Density of states near the Fermi level and work function of films with (0001) faces

Here we look at 17 films with (0001) faces. For each of them the table gives the density of states near the Fermi level and work function, calculated with PBEsol in SIESTA. The crystal structures were relaxed beforehand with PBE, a different method from the one used for these values.

```
crystal	crystal structure	film	DOS within 0.2 eV of the Fermi level (states/eV per atom)	work function (eV)
Ti(0001)	hcp	13.9 Å	1.50	3.91
Rh3W(0001)	P6_3/mmc	6.6 Å	1.45	5.17
Fe3Ni2(0001)	–	8 Å, Fe at the surface	1.39	3.40
Fe3Re(0001)	P6_3/mmc	4.0 Å	1.30	4.90
FeCo2(0001)	CdI2 type	12.3 Å	1.28	4.83
Fe2Ni2W(0001)	–	8 Å, W at the surface	1.16	3.09
Fe2Ni2Ru(0001)	–	8 Å, Ru at the surface	1.11	3.68
Co(0001)	hcp	18.1 Å	0.88	4.90
Fe2O3(0001)	R-3c	8.9 Å	0.83	3.80
In3Ni2(0001)	P-3m1	5.4 Å	0.70	4.29
Pb(0001)	–	15 Å, Pb at the surface	0.69	3.63
Cd2Pb3(0001)	–	15 Å, Cd at the surface	0.65	3.93
Sn2Pb3(0001)	–	15 Å, Sn at the surface	0.65	3.92
VSi2(0001)	P6_422	10.6 Å	0.64	4.06
Ge2Pb3(0001)	–	15 Å, Ge at the surface	0.56	4.39
Al(0001)	P6_3/mmc	11.7 Å	0.44	3.97
Ga3Ni2(0001)	P-3m1	14.8 Å	0.28	4.42
```

If we compare the work function with the density of states near the Fermi level, no clear pattern appears in this set of crystals. Among the crystals, 5 contain nickel. Their mean work function is 3.78 eV, against 4.28 eV for the other crystals.

The work function of Rh3W(0001), 5.17 eV, is the largest in the table, while that of Fe2Ni2W(0001), 3.09 eV, is the smallest. A similar work function does not mean a similar density of states near the Fermi level. Ti(0001) (3.91 eV) and Sn2Pb3(0001) (3.92 eV) show this, with densities of states near the Fermi level of 1.50 states/eV per atom and 0.65 states/eV per atom.